# Sheets that contain carbon and their band gap, energy above the bulk and layer spacing

The table below lists the band gap, energy above the bulk and layer spacing of 6 sheets that contain carbon. All values were calculated with PBE+D3(BJ) in Quantum ESPRESSO.

| crystal | form | band gap (eV) | energy above the bulk (J/m²) | layer spacing (Å) |
|---|---|---|---|---|
| LaCI | 2 layers | 0.00 | 0.2 | 10.70 |
| As2TeC2 | 2 layers | 0.00 | 0.7 | 9.18 |
| LiC12 | 2 layers | 0.00 | 0.4 | 6.99 |
| Si2CO2 | 3 layers | 2.69 | 0.4 | 6.23 |
| Ge2CO2 | 5 layers | 1.52 | 0.4 | 6.23 |
| HC | 2 layers | 3.48 | 0.2 | 4.61 |

The layer spacing ranges from 4.61 Å for HC to 10.70 Å for LaCI. Crystals with a larger band gap tend to have a smaller layer spacing.